### Calculated Drude plasma energy, density and mean nearest-neighbour distance of crystals that contain silver

This table contains Drude plasma energy, density and mean nearest-neighbour distance of 14 crystals that contain silver. The values come from PBE calculations run in VASP. The mean atomic mass is not a calculated result. It follows from the chemical formula.

```
crystal    structure  Drude plasma energy (eV)  density (g/cm³)  mean atomic mass (u)  mean nearest-neighbour distance (Å)
Ti3Ag           Imm2                     2.379              6.0                 62.87                                 2.80
Sc2AlAg        F-43m                     2.445              4.7                 56.19                                 2.96
TaCo2Ag       P4/mmm                     2.586             12.4                101.67                                 2.63
TiAg            C2/m                     3.713              7.5                 77.87                                 2.81
TiCo2Ag        P-6m2                     4.301              8.1                 68.40                                 2.54
ScAg       CsCl type                     4.799              6.2                 76.41                                 2.98
AgIr          P4/nmm                     4.820             15.5                150.05                                 2.71
CoAgRu2         Pmmm                     5.196             10.8                 92.24                                 2.53
KAg3      Cu3Au type                     6.259              6.5                 90.68                                 3.20
Li2MgAg3       P-3m1                     7.277              5.9                 60.30                                 2.77
MgAg3           Imm2                     7.646              8.0                 86.98                                 2.91
Zn2AgAu      Heusler                     8.955             11.2                108.90                                 2.76
Al3Ag         P4/mmm                     9.427              4.7                 47.20                                 2.86
Al3Ag     Cu3Au type                    10.271              4.6                 47.20                                 2.88
```

The highest Drude plasma energy in the table belongs to Al3Ag (Cu3Au type) (10.271 eV), the lowest to Ti3Ag (2.379 eV). Sorting the entries by Drude plasma energy does not produce any clear trend in density. The mean Drude plasma energy is 3.464 eV among the 3 crystals that contain titanium and 6.335 eV among the rest.